Each row is one of 16 point defects in crystals that contain antimony. The columns hold the distance to the site's neighbours and change in volume per atom. We calculated them in VASP with PBE+D3(BJ).

```
crystal      crystal structure                                                               defect  mean distance to neighbours (Å)  change in volume (%)
Sb2Te3                    R-3m                                           Cl-doped, cell of 35 atoms                           3.1685                 -0.37
Bi3Sb3Te8Se                 Cm                                           Sn-doped, cell of 30 atoms                           3.1229                 -0.84
BiSbTe2Se                  R3m                                                             14.3% Sn                           3.0937                 -0.09
Sb2TeSe2                   R3m                                           Bi-doped, cell of 35 atoms                           3.0050                 -0.14
SbSI                      Pnma                                                               25% Te                           2.9697                 -2.73
SbSBr                     Pnma                                                             12.5% Pb                           2.9412                  0.66
Bi2Sb2Se3S3                R3m                                           As-doped, cell of 30 atoms                           2.9380                 -1.22
Sb4Te3Se3                  P-1                                           Ge-doped, cell of 30 atoms                           2.9190                 -2.10
BiSbSe3                    R3m                                           Sn-doped, cell of 35 atoms                           2.9109                 -0.33
BiSb3Te3Se3                 P1                                           As-doped, cell of 30 atoms                           2.8842                 -1.01
Sb4Se3SI4                   Pm                                           Cl-doped, cell of 24 atoms                           2.8685                  0.14
Sb2TeSeS                   R3m  P-doped, −1.5% biaxial strain in the (0001) plane, cell of 35 atoms                           2.8053                 -0.37
BiSbTe3                     Cm                                                             8.33% As                           2.7769                 -2.96
BiSb3Te5Se                 R3m                                           As-doped, cell of 30 atoms                           2.7631                 -1.94
SbSeI                     Pnma                                                               25% Mg                           2.7603                 -0.11
ScSbTe2Se                  R3m                                                             7.14% Cl                           2.6661                 -0.78
```

The distance to the site's neighbours spans a range from 2.6661 Å for ScSbTe2Se with 7.14% Cl to 3.1685 Å for Cl-doped Sb2Te3. Sort the crystals by the distance to the site's neighbours, and the change in volume per atom shows no clear pattern. A similar distance to the site's neighbours does not mean a similar change in volume per atom. Ge-doped Sb4Te3Se3 and Sn-doped BiSbSe3 show this: 2.9190 Å and 2.9109 Å for the distance to the site's neighbours, but -2.10 % and -0.33 % for the change in volume per atom.